**Minimum optical phonon frequency, density and maximum zone-centre phonon frequency without LO shift in crystals that contain scandium**

Here we compare 12 crystals that contain scandium. We calculate their minimum optical phonon frequency, density and maximum zone-centre phonon frequency without LO shift with PET-OMat-S, using UPET.

```
crystal        structure  min. optical phonon at Γ (cm⁻¹)  density (g/cm³)  max. phonon at Γ, no LO shift (cm⁻¹)
ScZr2Al          Heusler                            121.0             5.01                                240.81
ScNbGa2           P4/mmm                            116.9             6.56                                239.32
LiScAuSn           F-43m                            105.1             8.09                                327.73
Sc3BBi             Pm-3m                            104.8             5.70                                490.78
ScAu2             I4/mmm                             87.7            12.99                                206.83
YScN2              P-3m1                             87.2             5.13                                590.32
ScInAsN             P3m1                             76.5             4.95                                447.78
CuScO2          P6_3/mmc                             51.6             4.47                                719.43
Ba4Y2ScSbSe10         Cm                             24.3             5.02                                300.38
KScI2N2           P4/mbm                            −59.2             3.22                               1803.27
LaYSc2O6           I-42m                           −213.5             5.28                                754.55
Sc2BN3            P6_3mc                           −294.1             3.29                               1215.55
```

ScZr2Al has the highest minimum optical phonon frequency in the table, 121.0 cm⁻¹, and Sc2BN3 has the lowest minimum optical phonon frequency, −294.1 cm⁻¹. The minimum optical phonon frequency and the maximum zone-centre phonon frequency without LO shift mostly move in opposite directions in this table. Sc3BBi and Ba4Y2ScSbSe10 break the tendency. The minimum optical phonon frequency is higher for Sc3BBi (104.8 cm⁻¹, against 24.3 cm⁻¹), while the maximum zone-centre phonon frequency without LO shift is higher for Sc3BBi (490.78 cm⁻¹, against 300.38 cm⁻¹). A negative value in this phonon table stands for an imaginary frequency, and an imaginary frequency means the structure is not stable in this form. We cannot tell from such calculations whether every crystal here can be made. A few of them exist only on paper.